## Computed band gaps of crystals of two elements

We calculate the band gaps of 10 crystals of two elements with PBE0 in the unnamed code and collect the values in the table below. The structures come from a prior relaxation with PBE. The formula alone fixes the mean atomic mass, so it is not a calculated result.

```
crystal            mean atomic mass (u)  band gap (eV)
MgS2 (R-3m)                        29.5           2.75
SiC (R3m)                          20.0           3.61
SnO2 (rutile)                      50.2           3.05
SiC (P6_3mc)                       20.0           3.67
ZnTe (P6_222)                      96.5           1.77
InP (zinc blende)                  72.9           1.77
SnC (P6_3mc)                       65.4           2.18
Sc2O3 (Ia-3)                       27.6           6.41
Al2O3 (C2/m)                       20.4           7.02
La2O3 (P-3m1)                      65.2           6.10
```

Nearly equal mean atomic masses, 65.4 u for SnC and 65.2 u for La2O3, come with band gaps that differ clearly, 2.18 eV and 6.10 eV. A higher mean atomic mass tends to go with a smaller band gap.

Compare Sc2O3 with SiC (R3m): Sc2O3 has the higher mean atomic mass (27.6 u versus 20.0 u) but the larger band gap (6.41 eV versus 3.61 eV). Crystals that contain oxygen (4 of them) reach a mean band gap of 5.64 eV, against 2.62 eV for the rest.